# Calculated electron affinity, minimum direct gap and ionisation energy for films with (11-20) faces

The table below lists electron affinity, minimum direct gap and ionisation energy for 7 films with (11-20) faces. These are calculated values, obtained with PBE using Quantum ESPRESSO.

```
crystal           crystal structure             film  electron affinity (eV)  minimum direct gap (eV)  ionisation energy (eV)
BaCaF4(11-20)                  R-3m            4.2 Å                     1.2                    5.733                    6.86
Si3Ge(11-20)                   P3m1  3.9 Å, H-capped                     2.7                    3.152                    5.58
AlGaO3(11-20)                   R-3            7.4 Å                     4.8                    2.237                    7.02
Zn3Cd2S5(11-20)                 R3m            6.0 Å                     3.9                    2.150                    6.09
Zn4TeSe2S(11-20)               P3m1            8.2 Å                     3.7                    1.881                    5.57
Al2PN(11-20)                   P3m1            8.7 Å                     4.0                    1.118                    5.07
In2BAs3(11-20)                 P3m1            6.1 Å                     4.3                    0.468                    4.55
```

The minimum direct gap and the ionisation energy broadly move together here. A larger minimum direct gap usually means a higher ionisation energy, though not in every case. An example that does not fit is BaCaF4(11-20) against AlGaO3(11-20): 5.733 eV against 2.237 eV in minimum direct gap, but 6.86 eV against 7.02 eV in ionisation energy, so the ionisation energy of BaCaF4(11-20) is lower. The highest ionisation energy in the table belongs to AlGaO3(11-20) (7.02 eV), and the lowest to In2BAs3(11-20) (4.55 eV).